Crystals of space group P2_1/c compared by mean nearest-neighbour distance, density and minimum direct gap

For 17 crystals of space group P2_1/c, the mean nearest-neighbour distance, density and minimum direct gap were calculated with r2SCAN in VASP, and the results are collected below. The mean atomic mass needs no calculation of the crystal, since it follows from the formula alone.

| crystal | mean nearest-neighbour distance (Å) | mean atomic mass (u) | density (g/cm³) | minimum direct gap (eV) |
|---|---|---|---|---|
| K2TiCl6 | 2.540 | 38 | 2.366 | 2.5 |
| CoAs2 | 2.325 | 70 | 7.548 | 0.3 |
| HgP2 | 2.297 | 88 | 6.262 | 0.4 |
| ZnP2 | 2.238 | 42 | 3.601 | 1.0 |
| TaSN | 2.224 | 76 | 9.251 | 0.3 |
| Ba2Bi2O5 | 2.212 | 86 | 7.569 | 2.4 |
| CuP2 | 2.209 | 42 | 4.359 | 1.0 |
| Sr2TaInO6 | 2.115 | 57 | 6.976 | 4.9 |
| Na3ScF6 | 2.090 | 23 | 2.958 | 7.9 |
| HfO2 | 2.066 | 70 | 10.240 | 4.7 |
| TaNO | 2.026 | 70 | 10.893 | 2.6 |
| NbGaO4 | 1.994 | 38 | 6.301 | 2.7 |
| NbAlO4 | 1.913 | 31 | 5.410 | 2.5 |
| ZrSiO4 | 1.822 | 31 | 5.043 | 3.2 |
| PbSe2O5 | 1.800 | 56 | 5.794 | 3.7 |
| Li2SO4 | 1.600 | 16 | 2.262 | 7.0 |
| LiBO2 | 1.493 | 12 | 2.258 | 6.4 |

- At 2.540 Å, the mean nearest-neighbour distance of K2TiCl6 is the largest in the table. At the other end stands LiBO2, whose mean nearest-neighbour distance of 1.493 Å is the smallest.
- On the whole, the mean nearest-neighbour distance is smaller where the minimum direct gap is larger, although the rule is not strict.
- Sr2TaInO6 and NbAlO4 provide a counterexample. The minimum direct gap of Sr2TaInO6 is larger (4.9 eV against 2.5 eV), but the mean nearest-neighbour distance of Sr2TaInO6 is larger (2.115 Å against 1.913 Å).